Computed elastic constant C44 and elastic constant C33 for crystals of space group P-3m1

Using VASP 6.6.1 at the PBEsol level, I obtained the elastic constant C44 and elastic constant C33 for 13 crystals of space group P-3m1, as tabulated below.

| crystal | C44 (GPa) | C33 (GPa) |
|---|---|---|
| Hf2TiC2N | 211.76 | 517.69 |
| Zr2Hf2CN3 | 130.16 | 564.05 |
| ScInN2 | 108.86 | 379.74 |
| Ba3ZrTi2O9 | 108.21 | 317.75 |
| TiAl2Ru3 | 105.91 | 390.79 |
| Al2Ni | 59.42 | 301.71 |
| AgPdSn2 | 47.87 | 146.51 |
| MgPb2S3 | 45.85 | 104.83 |
| Ga2PbH2 | 31.19 | 61.35 |
| NaCrS2 | 30.96 | 110.21 |
| Y3Mg2Al | 27.07 | 120.91 |
| Y3Mg2Zn | 21.47 | 104.54 |
| ZnPb2Te3 | 20.89 | 74.01 |

At the upper end of the elastic constant C33 values lies Zr2Hf2CN3 with 564.05 GPa. At the lower end lies Ga2PbH2 with 61.35 GPa. Crystals with a higher elastic constant C44 tend to have a higher elastic constant C33 as well. An exception is found for MgPb2S3 and Y3Mg2Al: the elastic constant C44 of MgPb2S3 is higher (45.85 GPa against 27.07 GPa), yet its elastic constant C33 is lower (104.83 GPa against 120.91 GPa).